Surface energy and mean nearest-neighbour distance of films that contain aluminium

To get a feel for how such data can be read, we start from a table of 8 films that contain aluminium. Their surface energy and mean nearest-neighbour distance were calculated with PET-OMAD-S+D3(BJ) in UPET.

| crystal | crystal structure | film | surface energy (J/m²) | mean nearest-neighbour distance (Å) |
|---|---|---|---|---|
| Al4SbAs3(010) | Cm | 8.3 Å | 0.96 | 2.4546 |
| AlB2N3(100) | I-4m2 | 5.4 Å | 1.40 | 1.4990 |
| GaAlAs2(11-20) | R3m | 6.0 Å | 1.01 | 2.4316 |
| Al2Ga3P5(11-20) | R3m | 5.8 Å | 1.27 | 2.3219 |
| AlBN2(010) | Pmc2_1 | 15.0 Å | 3.25 | 1.6489 |
| GaAlSb2(11-20) | R3m | 6.5 Å | 0.82 | 2.6291 |
| AlN(110) | zinc blende | 7.8 Å | 2.85 | 1.8380 |
| Al2Fe(101) | I4/mmm | 14.0 Å | 3.04 | 2.4162 |

In most cases, the crystal with the larger mean nearest-neighbour distance of a pair is also the one whose surface energy is lower, so one property tends to fall as the other rises. An exception can be found in Al2Fe(101) and AlB2N3(100). With 2.4162 Å, Al2Fe(101) has a larger mean nearest-neighbour distance than AlB2N3(100) with 1.4990 Å, yet its surface energy (3.04 J/m²) is higher than the surface energy of AlB2N3(100) (1.40 J/m²). Reading down the column, we find that the mean nearest-neighbour distance is largest for GaAlSb2(11-20), at 2.6291 Å, and smallest for AlB2N3(100), at 1.4990 Å.